Below are 9 point defects in crystals that contain lead with their maximum atomic spin moment and gap between filled and empty levels, all computed with r2SCAN+rVV10 using the unnamed code. Geometries come from an earlier relaxation with r2SCAN.

| crystal | crystal structure | defect | max. spin moment of an atom (μB) | gap between filled and empty levels (eV) |
|---|---|---|---|---|
| Si3Ge6SnPb2 | P31m | Pb vacancy, cell of 35 atoms | 0.0 | 0.000 |
| PbSb2S3O3 | Cm | Sb vacancy, cell of 26 atoms | 0.2 | 0.545 |
| ZrTiPb2O6 | P4mm | Al-doped, cell of 30 atoms | 0.3 | 0.000 |
| CaMo2PbO8 | I-4 | Cu interstitial, cell of 25 atoms | 0.4 | 0.086 |
| CuPbAsO4 | P-1 | O interstitial, cell of 29 atoms | 0.6 | 0.485 |
| Ba2TiPbO6 | P4mm | Ba vacancy, cell of 29 atoms | 0.6 | 0.415 |
| CuPb2TeO6 | I4/m | N-doped, cell of 50 atoms | 0.7 | 0.000 |
| CrPb2O5 | C2/m | O vacancy (site 3 of 4), cell of 31 atoms | 0.8 | 0.390 |
| PbTiO3 | P4mm | Re-doped, cell of 40 atoms | 1.5 | 0.505 |

No pattern connecting maximum atomic spin moment and gap between filled and empty levels emerges from this table.